Calculations with PW91 in SIESTA provided the band gap, effective hole mass and effective electron mass for the 18 crystals that contain nitrogen in the following table. Before these calculations, all structures had been relaxed with PBEsol. The mean atomic mass is not a result of the calculations but follows directly from the formula.

```json
[
  {"crystal": "AlGaB2N4 (Amm2)", "band gap (eV)": 3.178, "mean atomic mass (u)": 22, "hole mass (mₑ)": 0.64, "electron mass (mₑ)": 0.48},
  {"crystal": "Sc2AlGaN4 (R3m)", "band gap (eV)": 0.718, "mean atomic mass (u)": 30, "hole mass (mₑ)": 0.67, "electron mass (mₑ)": 0.38},
  {"crystal": "ScGaN2 (R-3m)", "band gap (eV)": 1.437, "mean atomic mass (u)": 36, "hole mass (mₑ)": 0.63, "electron mass (mₑ)": 0.51},
  {"crystal": "Lu3InN4 (C2/m)", "band gap (eV)": 0.773, "mean atomic mass (u)": 87, "hole mass (mₑ)": 0.52, "electron mass (mₑ)": 0.31},
  {"crystal": "SiGe3Sn2N8 (Cm)", "band gap (eV)": 1.118, "mean atomic mass (u)": 43, "hole mass (mₑ)": 0.85, "electron mass (mₑ)": 0.17},
  {"crystal": "Si3N4 (P31c)", "band gap (eV)": 4.631, "mean atomic mass (u)": 20, "hole mass (mₑ)": 1.39, "electron mass (mₑ)": 0.68},
  {"crystal": "YSc2InN4 (Cccm)", "band gap (eV)": 0.746, "mean atomic mass (u)": 44, "hole mass (mₑ)": 0.36, "electron mass (mₑ)": 0.28},
  {"crystal": "ScAlN2 (R-3m)", "band gap (eV)": 0.749, "mean atomic mass (u)": 25, "hole mass (mₑ)": 0.48, "electron mass (mₑ)": 0.36},
  {"crystal": "YScAlN3 (C2/m)", "band gap (eV)": 0.443, "mean atomic mass (u)": 34, "hole mass (mₑ)": 0.39, "electron mass (mₑ)": 0.28},
  {"crystal": "Sc4AlInN6 (C2/m)", "band gap (eV)": 0.939, "mean atomic mass (u)": 34, "hole mass (mₑ)": 0.48, "electron mass (mₑ)": 0.40},
  {"crystal": "Al5GaN6 (P3m1)", "band gap (eV)": 3.619, "mean atomic mass (u)": 24, "hole mass (mₑ)": 0.76, "electron mass (mₑ)": 0.31},
  {"crystal": "Y2Sc2Al3N7 (Cm)", "band gap (eV)": 0.938, "mean atomic mass (u)": 32, "hole mass (mₑ)": 0.47, "electron mass (mₑ)": 0.41},
  {"crystal": "YScAlN3 (I4mm)", "band gap (eV)": 0.337, "mean atomic mass (u)": 34, "hole mass (mₑ)": 0.39, "electron mass (mₑ)": 0.20},
  {"crystal": "AlB2PN2 (P3m1)", "band gap (eV)": 0.797, "mean atomic mass (u)": 18, "hole mass (mₑ)": 0.38, "electron mass (mₑ)": 0.53},
  {"crystal": "GaInB2N4 (I-4)", "band gap (eV)": 2.847, "mean atomic mass (u)": 33, "hole mass (mₑ)": 1.11, "electron mass (mₑ)": 0.45},
  {"crystal": "Sc2AlInN4 (R3m)", "band gap (eV)": 0.959, "mean atomic mass (u)": 36, "hole mass (mₑ)": 0.61, "electron mass (mₑ)": 0.44},
  {"crystal": "AlB2PN2 (Cm)", "band gap (eV)": 1.016, "mean atomic mass (u)": 18, "hole mass (mₑ)": 0.51, "electron mass (mₑ)": 0.71},
  {"crystal": "YSc2InN4 (Cmme)", "band gap (eV)": 0.700, "mean atomic mass (u)": 44, "hole mass (mₑ)": 0.36, "electron mass (mₑ)": 0.26}
]
```

In general, a higher mean atomic mass goes with a smaller effective electron mass in this table, though not in every case. One case against the tendency: ScGaN2, with a higher mean atomic mass than Al5GaN6 (36 u against 24 u), has an effective electron mass of 0.51 mₑ, which is larger than the 0.31 mₑ of Al5GaN6.